Formation energy, density and lattice parameter c in a set of crystals of space group R3c

The table below lists formation energy, density and lattice parameter c for 8 crystals of space group R3c, calculated with r2SCAN+D3(BJ) in the unnamed code.

| crystal | formation energy (eV/atom) | density (g/cm³) | c (Å) |
|---|---|---|---|
| MgTiO3 | −3.259 | 4.0 | 13.676 |
| CaTiO3 | −3.488 | 4.0 | 13.267 |
| ScAlO3 | −3.586 | 4.1 | 13.083 |
| GaInS3 | −0.771 | 4.7 | 17.047 |
| SrTiO3 | −3.509 | 5.2 | 13.486 |
| CdTiO3 | −2.547 | 6.2 | 13.559 |
| AlBiO3 | −2.320 | 8.6 | 13.270 |
| InBiO3 | −1.578 | 8.6 | 14.486 |

- The formation energy is highest for GaInS3, with −0.771 eV/atom, and lowest for ScAlO3, with −3.586 eV/atom.
- In most pairs of crystals, the one with the higher formation energy also has the larger lattice parameter c.
- The tendency does not hold for AlBiO3 and MgTiO3. Although AlBiO3 has the higher formation energy, −2.320 eV/atom compared with −3.259 eV/atom, its lattice parameter c of 13.270 Å is smaller than the 13.676 Å of MgTiO3.
- For the 4 entries that contain titanium, the mean formation energy is −3.201 eV/atom. The remaining entries give −2.064 eV/atom.
- Down the group the formation energy decreases step by step: MgTiO3 −3.259 eV/atom, CaTiO3 −3.488 eV/atom, SrTiO3 −3.509 eV/atom.